For 8 crystals of space group P4/mmm, the Young's modulus and minimum optical phonon frequency were calculated with PET-OMAD-S in UPET and collected in the table below.

| crystal | Young's modulus (GPa) | min. optical phonon at Γ (cm⁻¹) |
|---|---|---|
| PtRu | 413.3 | 163.48 |
| Co2RuSi3 | 238.0 | 108.54 |
| Ta3Nb | 64.5 | 81.04 |
| LiCdPt6 | 195.8 | 76.24 |
| ZrTiGe2 | 118.2 | 70.70 |
| Zr4AgAu | 77.9 | 58.53 |
| BaSrBi6 | 50.1 | 37.17 |
| LiLaAg2 | 40.6 | -40.50 |

Where the Young's modulus was higher, the minimum optical phonon frequency was mostly higher too. An example that did not follow was ZrTiGe2 against Ta3Nb. The Young's modulus was 118.2 GPa for ZrTiGe2 and 64.5 GPa for Ta3Nb, yet the minimum optical phonon frequency of ZrTiGe2 (70.70 cm⁻¹) was lower than that of Ta3Nb (81.04 cm⁻¹). Of all entries, PtRu had the highest Young's modulus, at 413.3 GPa, and LiLaAg2 the lowest, at 40.6 GPa.

Imaginary phonon frequencies were listed in the table as negative numbers. Where one appeared, the structure was not stable in the form given.